## Maximum atomic spin moments of crystals of space group Cmmm, calculated values

Using VASP 6.6.1 at the PBE level, I obtained the maximum atomic spin moments of 20 crystals of space group Cmmm, as listed below. The column of mean atomic mass needs no calculation, since the formula determines it.

| crystal | max. spin moment of an atom (μB) | mean atomic mass (u) |
|---|---|---|
| YNiGe3 | 0.0 | 73.10 |
| LuCoGe3 | 0.0 | 90.36 |
| Lu5V2C7 | 0.0 | 75.77 |
| NaNi2PdSb2 | 0.0 | 81.72 |
| ScNb2Co5B2 | 0.0 | 54.71 |
| V5Mn2B7 | 0.5 | 31.45 |
| Ag2Ir3Ru5 | 0.6 | 129.78 |
| Ni5Pt | 0.7 | 81.42 |
| RbKFe4As4 | 0.9 | 64.76 |
| Hf2TiVN4 | 1.5 | 63.98 |
| RbIn9Fe2 | 1.7 | 102.54 |
| MnMo | 1.7 | 75.44 |
| CsIn9Fe2 | 1.7 | 106.50 |
| Co2NiPt | 1.8 | 92.91 |
| CoRu7 | 1.8 | 95.80 |
| CoAg | 1.8 | 83.40 |
| MnFe2 | 2.2 | 55.54 |
| MnFe3 | 2.3 | 55.62 |
| TiMnO4 | 2.7 | 27.80 |
| MnNiF4 | 4.5 | 31.60 |

No clear tendency links the mean atomic mass to the maximum atomic spin moment among these crystals. Split into two groups, the table gives a mean maximum atomic spin moment of 2.3 μB for the 6 crystals that contain manganese and 0.9 μB for all others.